Table of band gap and effective electron mass: crystals of three elements

The table below lists the band gap and effective electron mass of 8 crystals of three elements, which I calculated with PBEsol+D3 in SIESTA 5.4.2. I did not relax the structures with the method used for these numbers. They were relaxed with PBEsol first. I did not calculate the mean atomic mass. It is fixed by the formula of each crystal.

```
crystal          mean atomic mass (u)  band gap (eV)  electron mass (mₑ)
LiPN2 (I-42d)                    16.5          3.567                 0.4
InB3N4 (P-43m)                   25.4          3.382                 0.9
Mg2SeS (R3m)                     39.9          2.724                 0.2
Mg2TeS (R3m)                     52.1          1.460                 0.2
CaPbF4 (P2_1/m)                  53.9          4.777                 0.9
Ga5InP6 (R3)                     54.1          1.228                 0.2
Zn7Se6S (Imm2)                   68.8          1.528                 0.1
Ga2CdSe4 (I-4)                   81.1          1.487                 0.1
```

As a rule in this table, a larger band gap goes together with a larger effective electron mass. One pair that does not fit is Zn7Se6S (band gap 1.528 eV, effective electron mass 0.1 mₑ) and Ga5InP6 (band gap 1.228 eV, effective electron mass 0.2 mₑ). The band gap of Zn7Se6S is larger, and still its effective electron mass is smaller. I get the largest band gap for CaPbF4, at 4.777 eV, and the smallest band gap for Ga5InP6, at 1.228 eV.